# Calculated mean nearest-neighbour distance and lattice parameter c of crystals of space group Cc that contain nitrogen

For 7 crystals of space group Cc that contain nitrogen, the mean nearest-neighbour distance and lattice parameter c were calculated with PBE in VASP. The values are given below. Whether each of these crystals can actually be made is not established by such calculations, and some are known only on paper.

```
crystal  mean nearest-neighbour distance (Å)  c (Å)
TiSiN2O                                1.719   5.13
TiGeN2O                                1.817   5.30
HfSiN2O                                1.734   5.37
ZrSiN2O                                1.740   5.38
Hf3MoN2                                2.187   5.89
Zr2N2O                                 2.068   5.90
ScAl2N3                                1.929   5.93
```

The lattice parameter c ranges from 5.13 Å for TiSiN2O to 5.93 Å for ScAl2N3. A larger lattice parameter c tends to go with a larger mean nearest-neighbour distance, though not in every case. An exception is ScAl2N3: its lattice parameter c is larger than that of Hf3MoN2 (5.93 Å against 5.89 Å), yet its mean nearest-neighbour distance is smaller (1.929 Å against 2.187 Å). TiSiN2O 5.13 Å, ZrSiN2O 5.38 Å, HfSiN2O 5.37 Å: one element moves down its group, and the lattice parameter c goes up at some steps and down at others. Split by whether they contain silicon, the crystals give mean lattice parameters c of 5.29 Å (3 crystals) and 5.75 Å (the rest).